### Computed minimum direct gaps of crystals of space group R-3m

This log entry collects the minimum direct gaps of 10 crystals of space group R-3m, calculated at the LAK level in VASP. The geometries used here come from an earlier relaxation with PBEsol. Unlike the other columns, the mean atomic mass was not obtained from the calculations. It follows from the formula.

```
crystal   mean atomic mass (u)  minimum direct gap (eV)
GaAs                      72.3                    1.318
Mg6As3P                   40.2                    1.522
AlCuO2                    30.6                    3.076
GaP                       50.3                    1.899
GaN                       41.9                    1.787
LiScS2                    29.0                    3.103
GaSb                      95.7                    0.609
NaBiS2                    74.0                    2.334
CdPb3Se4                 131.2                    1.103
Al4C3                     20.6                    2.632
```

There is a general tendency for a larger minimum direct gap to come with a lower mean atomic mass. Compared with Mg6As3P, NaBiS2 has a larger minimum direct gap, 2.334 eV against 1.522 eV, and nevertheless a higher mean atomic mass, 74.0 u against 40.2 u. Of all entries, LiScS2 comes out with the largest minimum direct gap (3.103 eV) and GaSb with the smallest minimum direct gap (0.609 eV).